Computed minimum direct gap and Young's modulus of crystals of three elements

The table lists minimum direct gap and Young's modulus for 9 crystals of three elements. We compute every value with r2SCAN+D4, running the unnamed code.

```
crystal	structure	minimum direct gap (eV)	Young's modulus (GPa)
Al3BN4	P-43m	3.98	389.3
CaMg2N2	P-3m1	2.82	201.5
CaMg2Sb2	P-3m1	2.04	74.2
GaAlP2	Pmn2_1	1.87	136.9
Al4AsP3	Amm2	1.78	126.3
Al2TeSe	P-6m2	1.74	39.6
Ga4AsP3	Amm2	1.73	137.8
CuInS2	P6_3/mmc	1.30	38.9
InCuSe2	P6_3/mmc	0.80	26.4
```

When the minimum direct gap goes up, the Young's modulus mostly goes up with it. CaMg2Sb2 breaks this: its minimum direct gap is 2.04 eV against 1.73 eV for Ga4AsP3, so it has the larger minimum direct gap, yet its Young's modulus of 74.2 GPa is lower than the 137.8 GPa of Ga4AsP3. Of all these crystals, InCuSe2 shows the lowest Young's modulus at 26.4 GPa, while Al3BN4 reaches 389.3 GPa, the highest Young's modulus here.